Below are the bulk modulus, volume per atom and estimated Vickers hardness of 10 crystals that contain phosphorus, all calculated with LDA using CP2K 2026.2.

```
crystal          structure  bulk modulus (GPa)  volume per atom (Å³)  estimated Vickers hardness (GPa)
In6SbAsP4             C222                63.0                  26.7                               4.5
AlGaSbP               P3m1                66.2                  23.7                               5.5
Al2In2SbP3              Pm                67.5                  24.3                               5.1
Al3Ga3Sb2As3P         P31m                69.9                  23.6                               6.1
Al2AsP              Pmn2_1                81.3                  21.1                               6.9
Al4AsP3              I-42m                85.0                  20.6                               7.2
AlP            zinc blende                88.7                  20.0                               7.5
Al2GaP3               P3m1                89.2                  19.9                               7.8
AlGa3P4              P-4m2                89.8                  19.8                               8.2
Al2InP2N             I-4m2               101.0                  17.3                               7.2
```

The volume per atom is largest for In6SbAsP4 (26.7 Å³) and smallest for Al2InP2N (17.3 Å³). Crystals with a larger volume per atom mostly have a lower bulk modulus. An exception to this is Al2In2SbP3. Its volume per atom (24.3 Å³) is larger than that of AlGaSbP (23.7 Å³), yet its bulk modulus (67.5 GPa) is higher than the 66.2 GPa of AlGaSbP.